This table covers 16 crystals of two elements. Its columns hold the Young's modulus and volume per atom, which we obtain from PW91 calculations in SIESTA 5.4.2.

<table>
<tr><th>crystal</th><th>Young's modulus (GPa)</th><th>volume per atom (Å³)</th></tr>
<tr><td>InAs (zinc blende)</td><td>64.0</td><td>29.808</td></tr>
<tr><td>WN (WC type)</td><td>425.2</td><td>10.427</td></tr>
<tr><td>CsF (rock salt)</td><td>29.8</td><td>27.751</td></tr>
<tr><td>ZrAs (rock salt)</td><td>157.4</td><td>20.652</td></tr>
<tr><td>MgSe (rock salt)</td><td>104.7</td><td>21.237</td></tr>
<tr><td>SrBr2 (fluorite)</td><td>26.8</td><td>34.469</td></tr>
<tr><td>LaO (rock salt)</td><td>169.9</td><td>17.317</td></tr>
<tr><td>ZrN (rock salt)</td><td>375.6</td><td>12.217</td></tr>
<tr><td>HfN (rock salt)</td><td>396.2</td><td>11.753</td></tr>
<tr><td>Ge5C3 (P-43m)</td><td>212.8</td><td>15.111</td></tr>
<tr><td>FeCo (CsCl type)</td><td>250.2</td><td>11.594</td></tr>
<tr><td>PbSe (rock salt)</td><td>67.8</td><td>30.482</td></tr>
<tr><td>MgTe (rock salt)</td><td>75.0</td><td>27.107</td></tr>
<tr><td>Pt3Pb (Cu3Au type)</td><td>123.5</td><td>17.870</td></tr>
<tr><td>YGa2 (P6/mmm)</td><td>126.1</td><td>21.235</td></tr>
<tr><td>VH2 (fluorite)</td><td>240.4</td><td>6.205</td></tr>
</table>

WN has the highest Young's modulus in the table, 425.2 GPa, and SrBr2 has the lowest Young's modulus, 26.8 GPa. On the whole, the crystals with the larger volume per atom have the lower Young's modulus. The tendency fails for HfN against VH2: the volume per atom of HfN is larger (11.753 Å³ versus 6.205 Å³), and still its Young's modulus is higher (396.2 GPa versus 240.4 GPa). Compare also PbSe and CsF: the volume per atom is 30.482 Å³ for PbSe and 27.751 Å³ for CsF, so PbSe has the larger volume per atom. The Young's modulus, however, is higher for PbSe (67.8 GPa) than for CsF (29.8 GPa). If we take the 3 crystals that contain nitrogen, their Young's modulus averages 399.0 GPa. The rest average 126.8 GPa.